### Ionisation energy, electron affinity and band gap of films that contain aluminium

We report the ionisation energy, electron affinity and band gap of 15 films that contain aluminium. The values were obtained from HSE06 calculations in VASP. The geometries come from an earlier relaxation with LDA.

| crystal | crystal structure | film | ionisation energy (eV) | electron affinity (eV) | band gap (eV) |
|---|---|---|---|---|---|
| ScAlN2(110) | P4/mmm | 6.4 Å | 4.2 | 1.8 | 2.377 |
| AlAs(10-10) | wurtzite | 3.4 Å | 6.1 | 2.9 | 3.254 |
| AlGaPN(11-20) | P3m1 | 8.6 Å | 5.3 | 3.2 | 2.076 |
| AlInAsP(11-20) | R3m | 4.0 Å | 6.0 | 3.4 | 2.591 |
| Al2PN(11-20) | P3m1 | 5.2 Å | 5.9 | 3.5 | 2.364 |
| Al3BAs4(11-20) | R3m | 3.8 Å | 5.9 | 3.6 | 2.242 |
| Al5InSb6(10-10) | P31m | 19.6 Å | 5.2 | 3.7 | 1.441 |
| AlGaSbAs(11-20) | P3m1 | 8.3 Å | 5.4 | 3.8 | 1.629 |
| InAlN2(110) | I-42d | 6.6 Å | 5.9 | 3.8 | 2.159 |
| AlSb(110) | zinc blende | 15.2 Å | 5.3 | 4.1 | 1.137 |
| AlP(110) | zinc blende | 7.7 Å | 6.3 | 4.2 | 2.091 |
| Al2SbAs(11-20) | R3m | 14.6 Å | 5.3 | 4.3 | 1.075 |
| AlBAs2(11-20) | R3m | 12.8 Å | 5.1 | 4.3 | 0.786 |
| AlB3As2P2(11-20) | R3m | 8.5 Å | 5.5 | 4.4 | 1.115 |
| GaAlAs2(11-20) | R3m | 6.0 Å | 5.6 | 4.8 | 0.799 |

The band gap is largest for AlAs(10-10) and smallest for AlBAs2(11-20). In most cases, the crystals with the larger band gap have the smaller electron affinity. The tendency does not hold for Al3BAs4(11-20) and AlGaPN(11-20). Although Al3BAs4(11-20) has a larger band gap, 2.242 eV compared with 2.076 eV, its electron affinity of 3.6 eV is larger than the 3.2 eV of AlGaPN(11-20). A further exception is found for AlP(110) relative to Al5InSb6(10-10). Its band gap of 2.091 eV is larger than the value of 1.441 eV for Al5InSb6(10-10). Its electron affinity, however, is larger, at 4.2 eV compared with 3.7 eV. Averaged over the 4 crystals that contain antimony, the band gap is 1.321 eV, against 1.987 eV for the rest.